We calculated gap between filled and empty levels and outward shift of the neighbours for 12 point defects in crystals that contain selenium with PBE, using VASP, and put the results in the table below.

| crystal | crystal structure | defect | gap between filled and empty levels (eV) | mean outward shift of neighbours (Å) |
|---|---|---|---|---|
| ZnCdTeSe | P3m1 | Se vacancy, cell of 35 atoms | 1.04 | -0.287 |
| Hg2SeS | P3m1 | Hg vacancy (next to 1 S and 3 Se), cell of 35 atoms | 0.00 | -0.239 |
| Zn5Se2S3 | Cm | Se vacancy (site 2 of 2), cell of 29 atoms | 1.48 | -0.209 |
| Bi2Sb2Te4SeS | – | Te vacancy (site 4 of 4), sheet, cell of 19 atoms | 0.31 | -0.076 |
| PbSe | rock salt | Se-on-Pb antisite, cell of 32 atoms | 0.00 | -0.049 |
| CdHgSeS | R3m | Cd-on-Hg antisite, cell of 28 atoms | 0.00 | -0.022 |
| Bi2Sb2Te3Se3 | – | Se vacancy (next to 3 Bi and 3 Sb), sheet, cell of 19 atoms | 0.52 | -0.021 |
| Zn3TeSeS | P3m1 | Zn vacancy (next to 3 S and 1 Se), cell of 23 atoms | 0.00 | -0.005 |
| Mg4CdSe5 | R3m | Cd-on-Mg antisite (site 3 of 4), cell of 30 atoms | 1.58 | 0.078 |
| SnSeS | Imma | Se vacancy, cell of 23 atoms | 0.25 | 0.128 |
| ZnCd3Se4 | P3m1 | Cd-on-Zn antisite, cell of 32 atoms | 0.58 | 0.134 |
| Pb3TeSeS | P3m1 | Pb vacancy (next to 3 S and 3 Se), cell of 23 atoms | 0.00 | 0.168 |

The range of outward shift of the neighbours runs from -0.287 Å for the Se vacancy in ZnCdTeSe up to 0.168 Å for the Pb vacancy in Pb3TeSeS. As far as this table goes, gap between filled and empty levels and outward shift of the neighbours look unrelated.